# Results for single layers: effective hole mass and effective electron mass

Scope: 11 single layers. Quantities: effective hole mass and effective electron mass. All were calculated with PBEsol in GPAW.

```
crystal,hole mass (mₑ),electron mass (mₑ)
MgH2O2,1.09,0.72
ZrSnO4,1.82,0.36
InS,3.63,0.24
Hf4TeS7,0.21,0.32
Sc3BiTe3Se3,0.35,0.73
In8Te4Se3S,1.75,0.19
HgCl2,1.33,0.63
ZrPtSn2Se4S4,0.41,0.39
Sc2BiSbTe2Se4,0.39,0.16
Ge3Sn3Se8S4,0.35,0.37
PbO,1.49,0.39
```

The effective electron mass of Sc3BiTe3Se3 is the largest in the set (0.73 mₑ). The effective electron mass of Sc2BiSbTe2Se4 is the smallest (0.16 mₑ). There is no clear trend between the effective hole mass and the effective electron mass here. The 5 crystals that contain sulfur have a mean effective electron mass of 0.30 mₑ. The others average 0.50 mₑ.